Density of states near the Fermi level and Fermi velocity of elemental crystals

Listed below are density of states near the Fermi level and Fermi velocity for 9 elemental crystals. None of the values is measured, since all come from PBE calculations in FLEUR MaX-R8.1.

```
crystal      DOS within 0.2 eV of the Fermi level (states/eV per atom)  mean Fermi velocity (×10⁵ m/s)
Ta (bcc)                                                          1.35                            5.88
W (fcc)                                                           1.29                            4.72
Zr (P6/mmm)                                                       0.97                            3.20
Sb (fcc)                                                          0.72                           13.44
Sn (hcp)                                                          0.54                           12.28
Li (fcc)                                                          0.50                            7.93
In (R-3m)                                                         0.42                           14.73
Ag (fcc)                                                          0.27                           13.92
Hg (R-3m)                                                         0.26                           10.60
```

The data show a tendency for the density of states near the Fermi level and the Fermi velocity to move in opposite directions. A crystal with a higher density of states near the Fermi level mostly has a lower Fermi velocity. The trend does not hold for Ta relative to Zr. The density of states near the Fermi level is higher for Ta (1.35 states/eV per atom) than for Zr (0.97 states/eV per atom). The Fermi velocity of Ta (5.88 ×10⁵ m/s) is nonetheless higher than that of Zr (3.20 ×10⁵ m/s). A further exception is Sb, which has a higher density of states near the Fermi level than Li (0.72 states/eV per atom against 0.50 states/eV per atom). Its Fermi velocity, however, is higher, at 13.44 ×10⁵ m/s against 7.93 ×10⁵ m/s. The density of states near the Fermi level ranges from 0.26 states/eV per atom for Hg to 1.35 states/eV per atom for Ta.